Computed effective hole mass, formation energy and effective electron mass of selected crystals that contain tin

In the table, calculated values of the effective hole mass, formation energy and effective electron mass are given for 11 crystals that contain tin. The calculations were performed with ABINIT at the PBEsol level.

```
crystal	hole mass (mₑ)	formation energy (eV/atom)	electron mass (mₑ)
SnC (P6_3mc)	0.2	0.7577	0.1
Si5Sn3 (P-43m)	0.2	0.1375	0.2
MgCdGeSnO6 (R3)	2.0	-1.7794	0.2
SnSiO4 (Pmn2_1)	1.6	-2.1053	0.3
Si2GeSnO8 (Immm)	1.3	-2.1591	0.3
Si2GeSnO8 (P-1)	1.4	-2.1864	0.3
Si4SnC5 (R3m)	0.6	0.0451	0.3
Si2GeSnO8 (Pm)	1.4	-2.1586	0.3
SiSnC2 (P3m1)	0.5	0.4067	0.4
Si5SnC6 (R3)	0.6	-0.0504	0.4
Ba2ZrSnO6 (P4/mmm)	1.3	-2.8298	0.4
```

Averaged over the 6 crystals that contain oxygen, the effective hole mass is 1.5 mₑ. For the remaining crystals, the average is 0.4 mₑ. A tendency is observed for the effective hole mass to be smaller where the formation energy is higher. MgCdGeSnO6 goes against this: its formation energy is higher than that of Ba2ZrSnO6 (−1.7794 eV/atom against −2.8298 eV/atom), yet its effective hole mass is larger (2.0 mₑ against 1.3 mₑ).